Calculated c-axis thermal expansion coefficient at 300 K and elastic constant C33 of 12 crystals that contain tellurium are collected in the table. All values were obtained with PBEsol in Quantum ESPRESSO.

| crystal | c-axis thermal expansion coefficient at 300 K (×10⁻⁶/K) | C33 (GPa) |
|---|---|---|
| RbAuTe (P6_3/mmc) | 50.22 | 30 |
| RbYTe2 (R-3m) | 22.79 | 51 |
| GeTe (R3m) | 8.04 | 57 |
| CsYTe2 (R-3m) | 20.44 | 57 |
| LiYTe2 (R-3m) | 27.00 | 57 |
| MgCdTe2 (P3m1) | 2.09 | 63 |
| SnPbTe2 (R-3m) | 16.11 | 68 |
| HgCdTe2 (P3m1) | 5.31 | 71 |
| ZnBeCdTe3 (P3m1) | 4.55 | 100 |
| YTe (WC type) | 10.57 | 144 |
| PdTe (NiAs type) | 12.53 | 172 |
| RhTe (NiAs type) | 4.28 | 234 |

The largest c-axis thermal expansion coefficient at 300 K in the set belongs to RbAuTe, at 50.22 ×10⁻⁶/K, while MgCdTe2 has the smallest c-axis thermal expansion coefficient at 300 K, at 2.09 ×10⁻⁶/K. A higher elastic constant C33 is, in most cases, accompanied by a smaller c-axis thermal expansion coefficient at 300 K. Compared with MgCdTe2, PdTe has a higher elastic constant C33 (172 GPa against 63 GPa) but a larger c-axis thermal expansion coefficient at 300 K (12.53 ×10⁻⁶/K against 2.09 ×10⁻⁶/K), contrary to the trend. Averaged over the 3 crystals that contain cadmium, the c-axis thermal expansion coefficient at 300 K is 3.98 ×10⁻⁶/K, against 19.11 ×10⁻⁶/K for the other crystals.